This table contains 12 silicon vacancies in crystals that contain tin. Their outward shift of the neighbours, defect formation energy and maximum shift of a host atom were computed with r2SCAN in VASP.

```
crystal       crystal structure                                       defect  mean outward shift of neighbours (Å)  defect formation energy (eV)  max. shift of a host atom (Å)
Si3SnO8                    Cmmm   Si vacancy (site 2 of 2), cell of 23 atoms                                 0.135                         14.06                           0.16
Si5SnN8                      Pm   Si vacancy (site 2 of 5), cell of 27 atoms                                −0.042                          8.04                           1.48
Si2GeSnO8                  Cmm2   Si vacancy (site 2 of 2), cell of 23 atoms                                 0.134                         14.59                           0.22
Si11Sn                       Cm  Si vacancy (site 9 of 11), cell of 35 atoms                                −0.041                          3.77                           0.50
SnSiO4                  P-42_1m                 Si vacancy, cell of 23 atoms                                 0.123                         14.52                           0.18
HfSi2Ge2SnN8                 P1   Si vacancy (site 2 of 2), cell of 27 atoms                                 0.284                          9.13                           0.42
Si4GeSnC4                  P3m1   Si vacancy (site 3 of 4), cell of 29 atoms                                 0.420                          4.05                           0.51
SiSnC2                    P-4m2                 Si vacancy, cell of 31 atoms                                 0.417                          7.27                           0.42
SiSn                       Imm2   Si vacancy (site 3 of 3), cell of 29 atoms                                −0.459                          1.08                           1.98
Si10Ge12SnPb                 P1  Si vacancy (site 5 of 10), cell of 23 atoms                                −0.281                          2.54                           0.45
Si5Ge3Sn2                    Cm   Si vacancy (site 1 of 5), cell of 29 atoms                                −0.438                          2.61                           1.95
Si10GeSn                     Cm  Si vacancy (site 2 of 10), cell of 35 atoms                                −0.418                          1.94                           1.88
```

As a rule, crystals whose defect formation energy is higher have a smaller maximum shift of a host atom. One departure is seen for the Si vacancy in Si5SnN8, whose defect formation energy of 8.04 eV is higher than the 2.54 eV of the Si vacancy in Si10Ge12SnPb, while its maximum shift of a host atom of 1.48 Å is larger than the 0.45 Å of the Si vacancy in Si10Ge12SnPb. The maximum shift of a host atom ranges from 0.16 Å for the Si vacancy in Si3SnO8 to 1.98 Å for the Si vacancy in SiSn. Defect energies are stated for neutral defects, with atoms exchanged with the pure elements.